**Calculated gap between filled and empty levels, substitution energy and distance to the site's neighbours of oxygen-doped crystals**

Using the unnamed code, rVV10 calculations were carried out for 6 oxygen-doped crystals. The table holds their calculated gap between filled and empty levels, substitution energy and distance to the site's neighbours.

```
crystal  crystal structure                     defect  gap between filled and empty levels (eV)  substitution energy (eV)  mean distance to neighbours (Å)
C                     R-3m  O-doped, cell of 64 atoms                                       0.1                     2.844                             1.50
BN                   P-6m2  O-doped, cell of 48 atoms                                       0.0                     1.332                             1.50
MnCl2                 R-3m  O-doped, cell of 36 atoms                                       0.5                    -0.106                             1.97
InSbS                 C2/m  O-doped, cell of 36 atoms                                       0.6                    -0.988                             2.18
WMo3S8               P-6m2  O-doped, cell of 36 atoms                                       0.7                    -1.299                             2.10
GeSe                  Pnma  O-doped, cell of 32 atoms                                       1.0                    -1.449                             2.04
```

In general, the substitution energy was lower where the distance to the site's neighbours was larger. Against this, O-doped InSbS had a larger distance to the site's neighbours than O-doped GeSe (2.18 Å and 2.04 Å), while its substitution energy was higher (-0.988 eV and -1.449 eV).

Each defect was neutral. Its energy was referenced to the pure elements, with which atoms were exchanged.